A comparison of electron affinity, ionisation energy and band gap in films that contain strontium

Using VASP with HSE06, the electron affinity, ionisation energy and band gap were calculated for 11 films that contain strontium, and the results are collected in the table below.

\begin{tabular}{lrrrrr}
\hline
crystal & crystal structure & film & electron affinity (eV) & ionisation energy (eV) & band gap (eV) \\
\hline
SrN6(010) & Fddd & 14.4 Å & 1.625 & 6.38 & 4.752 \\
SrO2(100) & Cmcm & 12.9 Å & 1.121 & 5.06 & 3.937 \\
SrGeTeO6(11-20) & P312 & 5.1 Å & 3.202 & 7.10 & 3.898 \\
SrAlGaSe4(100) & P4/nbm & 11.5 Å & 3.567 & 6.67 & 3.103 \\
Sr5TeSe4(001) & I4/m & 12.6 Å & 2.035 & 5.06 & 3.026 \\
SrSnO3(001) & Pnma & 8.6 Å & 4.091 & 6.94 & 2.845 \\
SrW2O6(010) & C2/m & 17.6 Å & 4.174 & 6.79 & 2.617 \\
SrS3(100) & Aea2 & 13.5 Å & 2.828 & 5.07 & 2.239 \\
Sr2ZnAsP(110) & Cmc2\_1 & 4.1 Å & 1.882 & 3.51 & 1.624 \\
Sr2MgSb2(100) & Cmc2\_1 & 4.7 Å & 2.963 & 3.97 & 1.002 \\
Sr3SiO(100) & Pnma & 14.1 Å & 1.502 & 1.92 & 0.415 \\
\hline
\end{tabular}

- Looking at the ionisation energy, the two ends of the range are SrGeTeO6(11-20) with 7.10 eV and Sr3SiO(100) with 1.92 eV.
- As a rough trend, the electron affinity is larger for crystals whose ionisation energy is higher.
- SrN6(010) and Sr2MgSb2(100) go against this tendency. SrN6(010) has the higher ionisation energy of the two (6.38 eV against 3.97 eV), but its electron affinity (1.625 eV) is smaller than that of Sr2MgSb2(100) (2.963 eV).
- SrO2(100) and SrS3(100) have nearly the same ionisation energy (5.06 eV and 5.07 eV), but their electron affinity is clearly different, 1.121 eV for SrO2(100) and 2.828 eV for SrS3(100).